# A table of maximum shift of a host atom and defect formation energy for point defects in crystals that contain hafnium

In this example we consider 9 point defects in crystals that contain hafnium. For each of them the maximum shift of a host atom and defect formation energy were calculated at the PBEsol level using Quantum ESPRESSO, and the results are collected in the following table.

```
crystal,crystal structure,defect,max. shift of a host atom (Å),defect formation energy (eV)
HfSi4GeN8,I-4,"Ge interstitial, cell of 29 atoms",1.185,4.89
Hf3TiO8,P-43m,"O vacancy (3-fold site), cell of 23 atoms",0.110,6.14
HfTi2,P-3m1,"Ti-on-Hf antisite, cell of 24 atoms",0.043,0.06
HfTiO4,I-4m2,"Ti vacancy, cell of 29 atoms",0.835,15.72
HfTi2CN2,Cm,"N vacancy (next to 3 Hf and 3 Ti), −1.5% biaxial strain in the (11-20) plane, cell of 23 atoms",0.086,3.08
Hf2CN,R-3m,"C-on-N antisite, cell of 28 atoms",0.013,1.92
ZrHfO4,I4_1/a,"O vacancy, cell of 23 atoms",0.166,6.08
HfTi3N4,R-3m,"Hf vacancy, cell of 31 atoms",0.080,2.77
HfNiGe,half-Heusler,"Ge vacancy, cell of 23 atoms",0.070,4.62
```

Of the crystals in the table, the Ge interstitial in HfSi4GeN8 has the largest maximum shift of a host atom, 1.185 Å, and the C-on-N antisite in Hf2CN has the smallest, 0.013 Å. Broadly speaking, the defect formation energy increases with the maximum shift of a host atom in this set, so that a larger maximum shift of a host atom generally means a higher defect formation energy. The trend does not hold for the Ge interstitial in HfSi4GeN8 and the O vacancy in Hf3TiO8. Although the maximum shift of a host atom of the Ge interstitial in HfSi4GeN8 is larger (1.185 Å compared with 0.110 Å), its defect formation energy of 4.89 eV is lower than the 6.14 eV of the O vacancy in Hf3TiO8. In what follows, the defects carry no charge. Their energies assume that atoms are exchanged with the pure elements.